Calculated formation energy and density of crystals that contain germanium

For 9 crystals that contain germanium, the formation energy and density were calculated with r2SCAN using GPAW. The results are tabulated below.

| crystal | formation energy (eV/atom) | density (g/cm³) |
|---|---|---|
| Ge2SnO6 (C2/c) | −1.74 | 5.0 |
| Zn2Ga5Ge (P3m1) | 0.11 | 5.8 |
| W4Si5Ge3 (Cm) | −0.12 | 10.8 |
| Ge11Sn (P3m1) | 0.03 | 5.3 |
| ZrAgGe2 (P4/nmm) | −0.40 | 7.9 |
| Ta3Ge (Pm-3n) | −0.19 | 14.9 |
| Ge3Sn2Pb7 (P3m1) | 0.20 | 7.5 |
| LiBe2Ge2 (P4/nmm) | 0.00 | 3.9 |
| MgCdGe2As4 (I-4) | −0.26 | 4.8 |

Sorting by the formation energy did not bring the density into any clear order here.